The table below covers 14 point defects in crystals that contain nitrogen. The defect formation energy, maximum shift of a host atom and outward shift of the neighbours in it were calculated with PET-OMat-S, using UPET.

| crystal | crystal structure | defect | defect formation energy (eV) | max. shift of a host atom (Å) | mean outward shift of neighbours (Å) |
|---|---|---|---|---|---|
| GaAlN2 | P3m1 | Al-on-Ga antisite (site 2 of 3), cell of 48 atoms | -1.878 | 0.061 | -0.052 |
| Ti2InN3 | P-3m1 | N vacancy (next to 6 Ti), cell of 23 atoms | 4.009 | 0.071 | 0.070 |
| Hf3N2 | R-3m | Hf vacancy (6-fold site), cell of 34 atoms | 0.811 | 0.114 | 0.114 |
| Y3Sc5N8 | Pmm2 | N vacancy (site 1 of 6), cell of 31 atoms | 3.369 | 0.095 | 0.070 |
| TiNb2VN4 | P-3m1 | Nb-on-V antisite, cell of 32 atoms | 0.218 | 0.059 | 0.054 |
| GaAl3N4 | Pmc2_1 | N vacancy (site 1 of 4), cell of 31 atoms | 4.193 | 0.149 | -0.027 |
| Nb6C5N | P-31m | N-on-C antisite (site 3 of 3), cell of 36 atoms | -1.355 | 0.019 | 0.010 |
| Al2GaN3 | P3m1 | Al vacancy (site 1 of 2), cell of 23 atoms | 8.886 | 0.239 | 0.235 |
| Al3Ga2InN6 | Cm | Al vacancy (site 3 of 3), cell of 35 atoms | 9.000 | 0.290 | 0.275 |
| Al3B5N8 | Cm | B vacancy (site 4 of 5), cell of 31 atoms | 6.939 | 0.297 | 0.203 |
| HfTiN2 | P2/m | N vacancy (site 2 of 4), cell of 23 atoms | 3.192 | 0.103 | 0.054 |
| CrN | I4/mmm | Cr vacancy, cell of 31 atoms | 0.894 | 0.075 | 0.067 |
| Zr3TiN4 | Pm-3m | Ti vacancy, cell of 31 atoms | 2.103 | 0.144 | 0.144 |
| InN | rock salt | In-on-N antisite, cell of 32 atoms | 6.224 | 0.231 | 0.231 |

The outward shift of the neighbours spans from -0.052 Å for the Al-on-Ga antisite in GaAlN2 up to 0.275 Å for the Al vacancy in Al3Ga2InN6. A crystal with a larger maximum shift of a host atom here usually also has a larger outward shift of the neighbours, though it isn't a strict rule. Not every crystal fits, though. The N vacancy in GaAl3N4 has a maximum shift of a host atom of 0.149 Å against 0.071 Å for the N vacancy in Ti2InN3, but its outward shift of the neighbours, at -0.027 Å, is smaller than the 0.070 Å of the N vacancy in Ti2InN3. The 3 crystals that contain indium have a mean outward shift of the neighbours of 0.192 Å, and the rest have one of 0.079 Å.

All defects here carry no charge. Their energies assume that atoms are exchanged with the pure elements.